Table of mean nearest-neighbour distance, ionisation energy, surface energy and minimum direct gap, films with (010) faces

For 6 films with (010) faces, mean nearest-neighbour distance, ionisation energy, surface energy and minimum direct gap were calculated with vdW-DF-cx, using SIESTA. The results are tabulated below.

| crystal | crystal structure | film | mean nearest-neighbour distance (Å) | ionisation energy (eV) | surface energy (J/m²) | minimum direct gap (eV) |
|---|---|---|---|---|---|---|
| SiGeO4(010) | Cmmm | 12.4 Å | 1.8111 | 7.8 | 1.4 | 1.859 |
| TiSiO4(010) | Cmmm | 12.6 Å | 1.8154 | 7.7 | 1.4 | 1.071 |
| ZnWO4(010) | P2/c | 5.8 Å | 1.8605 | 7.4 | 0.6 | 3.518 |
| CaZnF4(010) | Cmmm | 3.5 Å | 2.1193 | 6.4 | 0.8 | 3.833 |
| CdSb(010) | Pbca | 12.4 Å | 2.8152 | 4.5 | 0.5 | 0.716 |
| ZrO2(010) | P2_1/c | 5.2 Å | 1.9874 | 3.7 | 2.7 | 2.386 |

Minimum direct gap ranges from 0.716 eV for CdSb(010) to 3.833 eV for CaZnF4(010). No clear link between minimum direct gap and surface energy appears in these data.